## A computational survey of maximum shift of a host atom and gap between filled and empty levels in point defects in crystals that contain nitrogen

The table below summarises the maximum shift of a host atom and gap between filled and empty levels of 8 point defects in crystals that contain nitrogen. All values were obtained from r2SCAN calculations performed in VASP.

```
crystal,crystal structure,defect,max. shift of a host atom (Å),gap between filled and empty levels (eV)
Si5SnN8,R-3m,"O interstitial, cell of 29 atoms",0.5,2.813
AlBN2,R3m,"Al vacancy, cell of 63 atoms",0.2,1.246
Si5GeN8,I-4,"N interstitial, cell of 29 atoms",0.8,0.909
SiGe2Sn3N8,Imm2,"N interstitial, cell of 29 atoms",0.5,0.113
BeSiN2,I-42d,"Be-on-Si antisite, cell of 32 atoms",0.0,0.000
Ba2ZnN2,I4/mmm,"O interstitial, cell of 26 atoms",0.2,0.000
Zr4Ru2N,Fd-3m,"Zr vacancy (6-fold site), cell of 27 atoms",0.1,0.000
Sc4AlN5,I4/m,"N vacancy (next to 2 Al and 4 Sc), cell of 29 atoms",0.2,0.000
```

A larger maximum shift of a host atom is, for the most part, accompanied by a larger gap between filled and empty levels. One exception is the N interstitial in SiGe2Sn3N8 relative to the Al vacancy in AlBN2. The maximum shift of a host atom is 0.5 Å for the N interstitial in SiGe2Sn3N8 and 0.2 Å for the Al vacancy in AlBN2, but the gap between filled and empty levels of the N interstitial in SiGe2Sn3N8, 0.113 eV, is smaller than the 1.246 eV of the Al vacancy in AlBN2. Of the crystals considered, the N interstitial in Si5GeN8 has the largest maximum shift of a host atom, at 0.8 Å, whereas the Be-on-Si antisite in BeSiN2 has the smallest, at 0.0 Å.